### Formation energy, density and volume per atom for a set of crystals that contain germanium

For 9 crystals that contain germanium, the formation energy, density and volume per atom were computed with LDA, using VASP 6.6.1. The results are given in the table. The mean atomic mass in the table is not a result of the calculations. It follows directly from the formula.

```
crystal                mean atomic mass (u)  formation energy (eV/atom)  density (g/cm³)  volume per atom (Å³)
HfPtGe (half-Heusler)                148.73                     −1.0147           13.281                 18.60
GePb2C (P6_3mc)                      124.76                      1.0842            8.493                 24.39
Sc2GeTe4 (Cccm)                       96.13                     −0.8150            5.827                 27.40
VNiSi2Ge2 (F222)                      51.84                     −0.0528            6.523                 13.20
Si5Ge2PbC4 (R3)                       45.08                      0.3663            5.182                 14.44
LuScTiGeO6 (R3)                       43.64                     −3.2748            6.097                 11.89
GeC (wurtzite)                        42.32                      0.4211            5.909                 11.89
GeFe2O4 (spinel)                      35.47                     −1.4900            5.791                 10.17
Li2Ge2O5 (Ccc2)                       26.57                     −2.1611            3.638                 12.13
```

HfPtGe has the highest density in the table (13.281 g/cm³), and Li2Ge2O5 the lowest (3.638 g/cm³). Crystals with a higher density mostly have a higher mean atomic mass as well, though this is a tendency and not a strict rule. The trend does not hold for LuScTiGeO6 and Sc2GeTe4. The density is 6.097 g/cm³ for LuScTiGeO6 and 5.827 g/cm³ for Sc2GeTe4, while the mean atomic mass is 43.64 u and 96.13 u respectively, so the mean atomic mass of LuScTiGeO6 is lower. Comparing Sc2GeTe4 with LuScTiGeO6, the larger volume per atom of Sc2GeTe4 (27.40 Å³, against 11.89 Å³) explains why it is less dense despite its heavier atoms. Although the density of Sc2GeTe4 (5.827 g/cm³) is close to that of GeC (5.909 g/cm³), their mean atomic masses differ clearly, at 96.13 u and 42.32 u. If we separate out the 3 crystals that contain oxygen, their mean density comes to 5.175 g/cm³, against 7.536 g/cm³ for the rest.